# Calculated ionisation energy, electron affinity and minimum direct gap of films with (100) faces

The following table gives the ionisation energy, electron affinity and minimum direct gap of 7 films with (100) faces, as calculated in SIESTA with PBE. The crystal structures had been relaxed with PBEsol before these calculations were run.

```
crystal,crystal structure,film,ionisation energy (eV),electron affinity (eV),minimum direct gap (eV)
LaScO3(100),Pnma,11.5 Å,5.4,1.7,3.834
Sr2HfTiO6(100),I4/m,11.2 Å,6.0,2.9,3.050
HfO2(100),Pca2_1,7.8 Å,7.0,2.9,4.098
Zn2SeS(100),Pmn2_1,7.8 Å,6.1,3.2,2.849
AlGaO3(100),C2/m,5.8 Å,6.8,3.7,3.115
MgHg4Te5(100),I-4m2,9.2 Å,5.1,3.9,1.140
ZnGeN2(100),Pna2_1,10.9 Å,5.3,4.0,1.234
```

In most cases, a larger minimum direct gap goes together with a higher ionisation energy. One exception: LaScO3(100) has a larger minimum direct gap than Zn2SeS(100) (3.834 eV against 2.849 eV), while the ionisation energy of LaScO3(100) is lower (5.4 eV against 6.1 eV). The highest ionisation energy in the table belongs to HfO2(100) (7.0 eV), and the lowest belongs to MgHg4Te5(100) (5.1 eV). Of the crystals in the table, 4 contain oxygen. Their mean ionisation energy is 6.3 eV, while the remaining crystals average 5.5 eV.